### Calculated elastic constant C11 and volume per atom of crystals that contain germanium

Each row is one of 11 crystals that contain germanium, and the columns give its elastic constant C11 and volume per atom as calculated with PBEsol using VASP 6.6.1.

| crystal | C11 (GPa) | volume per atom (Å³) |
|---|---|---|
| SiGe4SnN8 (R3m) | 469.73 | 10.213 |
| Si2GeC3 (P3m1) | 474.20 | 10.855 |
| InAgGe2O6 (R-3) | 266.47 | 13.678 |
| Nb2Co2SiGe (P-4m2) | 350.99 | 14.680 |
| NbCoGe (half-Heusler) | 340.65 | 14.950 |
| HfZn2Ge (P4/mmm) | 203.68 | 15.805 |
| CaNi2Ge2 (I4/mmm) | 167.52 | 16.105 |
| TiGe (rock salt) | 277.55 | 16.891 |
| SrRh2Ge2 (I4/mmm) | 195.37 | 18.597 |
| BeAg2GeS4 (I-42m) | 87.17 | 19.185 |
| Ge5Sn (I-4m2) | 115.28 | 24.699 |

In most cases a crystal with a larger volume per atom than another has a lower elastic constant C11. An exception is NbCoGe: its volume per atom is larger than that of InAgGe2O6 (14.950 Å³ against 13.678 Å³), yet its elastic constant C11 is higher (340.65 GPa against 266.47 GPa). The same happens with TiGe and HfZn2Ge: the volume per atom of TiGe is larger (16.891 Å³ against 15.805 Å³), but its elastic constant C11 of 277.55 GPa is higher than the 203.68 GPa of HfZn2Ge. Among these crystals, SiGe4SnN8 has the smallest volume per atom (10.213 Å³) and Ge5Sn the largest (24.699 Å³).